Below are minimum direct gaps of 10 crystals of space group P3_121 that contain oxygen. The values come from HSE06@PBE calculations run in GPAW. Structures were relaxed beforehand with PBEsol. Mean atomic mass follows directly from composition and needs no calculation.

\begin{tabular}{lrr}
\hline
crystal & minimum direct gap (eV) & mean atomic mass (u) \\
\hline
B2O3 & 8.80 & 13.92 \\
AlNO4 & 7.93 & 17.50 \\
BPO4 & 9.40 & 17.63 \\
AlPO4 & 7.70 & 20.33 \\
Al2O3 & 5.38 & 20.39 \\
AlAsO4 & 6.07 & 27.65 \\
GaAsO4 & 5.20 & 34.77 \\
AlSbO4 & 4.56 & 35.46 \\
AlBiO4 & 2.88 & 49.99 \\
InSbO4 & 3.33 & 50.10 \\
\hline
\end{tabular}

At the top of the minimum direct gap range is BPO4 with 9.40 eV. At the bottom is AlBiO4 with 2.88 eV. Mean atomic mass and minimum direct gap tend to move in opposite directions: where mean atomic mass is higher, minimum direct gap is usually smaller. Compare BPO4 and B2O3: mean atomic mass is 17.63 u and 13.92 u, minimum direct gap is 9.40 eV and 8.80 eV. So BPO4 has the higher mean atomic mass but the larger minimum direct gap. Down the group, minimum direct gap falls at each step: AlNO4 7.93 eV, AlPO4 7.70 eV, AlAsO4 6.07 eV, AlSbO4 4.56 eV, AlBiO4 2.88 eV.